## Calculated maximum atomic spin moment and volume per atom for crystals that contain indium

Below you'll find maximum atomic spin moment and volume per atom for 9 crystals that contain indium. These are calculated values (PBE, run in VASP). The values for mean atomic mass follow from the formula alone and weren't calculated.

| crystal | max. spin moment of an atom (μB) | volume per atom (Å³) | mean atomic mass (u) |
|---|---|---|---|
| In3Co20B6 (Fm-3m) | 1.22 | 10.4 | 54.76 |
| Ca3InNi3 (Pnma) | 0.00 | 21.3 | 58.73 |
| HfV6In6 (Cmmm) | 0.75 | 18.6 | 90.24 |
| In4Ni5Sn3 (I4mm) | 0.00 | 18.3 | 92.41 |
| MnIn4Au (I422) | 3.37 | 22.2 | 118.53 |
| In6Co2CuAu3 (P2/m) | 0.94 | 20.8 | 121.77 |
| Sr4In13Fe3Au6 (P-6m2) | 2.35 | 24.1 | 122.79 |
| Lu5Cr2In4 (Pbam) | 3.13 | 23.6 | 130.74 |
| Lu5In4Co2 (Pbam) | 0.00 | 22.1 | 132.00 |

Going up in mean atomic mass, the volume per atom mostly goes up as well: a higher mean atomic mass tends to come with a larger volume per atom. In4Ni5Sn3 doesn't fit that tendency. Its mean atomic mass is higher than that of Ca3InNi3 (92.41 u against 58.73 u), yet its volume per atom is smaller (18.3 Å³ against 21.3 Å³). Split the table by whether the crystals contain cobalt: the 3 that do average 17.8 Å³ in volume per atom, the others 21.4 Å³.